For 18 crystals of space group Pmm2 that contain selenium, the density and lattice parameter a were calculated with PBE+D3(BJ), using VASP, and the results are collected in the following table.

| crystal | density (g/cm³) | a (Å) |
|---|---|---|
| ZnPbTeSe | 6.825 | 4.28 |
| InAuSeS | 7.836 | 4.20 |
| ZrGe2SnSe8 | 5.697 | 3.68 |
| ZrHfTi2Se8 | 5.758 | 3.61 |
| TaW3Te2Se6 | 9.466 | 3.37 |
| Ta2WMoSe8 | 8.594 | 3.35 |
| W3SnSe8 | 8.408 | 3.35 |
| TiTaW2Se8 | 8.300 | 3.34 |
| VW3Te2Se6 | 8.905 | 3.34 |
| W3MoTe2Se6 | 9.072 | 3.34 |
| W2TeSe3 | 9.638 | 3.34 |
| TaW3Se8 | 9.368 | 3.32 |
| TiMo3Se8 | 6.726 | 3.30 |
| NbWSeS3 | 6.705 | 3.27 |
| W2SeS3 | 8.326 | 3.18 |
| AlCuSeO | 4.176 | 2.92 |
| AlAgSeO | 4.004 | 2.91 |
| AlAuSeO | 7.702 | 2.77 |

The highest density is found for W2TeSe3 and the lowest for AlAgSeO. For this set, the density and the lattice parameter a appear to be unrelated. With density values of 6.825 g/cm³ and 6.726 g/cm³, ZnPbTeSe and TiMo3Se8 are close in this respect. Their lattice parameters a, 4.28 Å and 3.30 Å, are not. A mean density of 5.294 g/cm³ is found for the 3 crystals that contain aluminium, compared with 7.975 g/cm³ for the rest. Along AlCuSeO 4.176 g/cm³, AlAgSeO 4.004 g/cm³, AlAuSeO 7.702 g/cm³, where one element descends its group, the density does not move steadily up or down.